Films that contain silver, calculated work function and density of states near the Fermi level

Calculations with LDA in CP2K gave work function and density of states near the Fermi level for 12 films that contain silver, as tabulated below. All structures had been relaxed with r2SCAN before these calculations.

```
crystal          crystal structure    film  work function (eV)  DOS within 0.2 eV of the Fermi level (states/eV per atom)
CaAg(001)                     Cmcm  13.7 Å                3.24                                                      0.623
MgAg3(111)              Cu3Au type   7.1 Å                4.56                                                      0.456
AlCuAg(100)                   Imm2   7.6 Å                4.44                                                      0.251
ScAgGe(10-10)                P-62m   7.9 Å                3.96                                                      0.546
Al3Cu2Ag(110)                 P2/m   7.1 Å                4.63                                                      0.267
Ag3O4(010)                  P2_1/c   9.2 Å                6.49                                                      0.599
Cu2Ag(10-10)                 P-3m1   4.7 Å                4.93                                                      0.393
Al3CuAg(11-20)                P3m1   6.3 Å                4.67                                                      0.277
Ni3Ag2Sn2(010)                  Cm   6.0 Å                4.73                                                      0.738
ZrAg(110)                   P4/nmm   7.3 Å                4.38                                                      0.953
CuAgSn(001)                 I4/mmm  12.6 Å                4.67                                                      0.329
Ti2Ag2SiGe(100)             Pmn2_1   5.7 Å                4.57                                                      0.782
```

Of all entries, Ag3O4(010) shows the largest work function and CaAg(001) the smallest: 6.49 eV against 3.24 eV. Knowing density of states near the Fermi level gives no clear indication of work function for these crystals.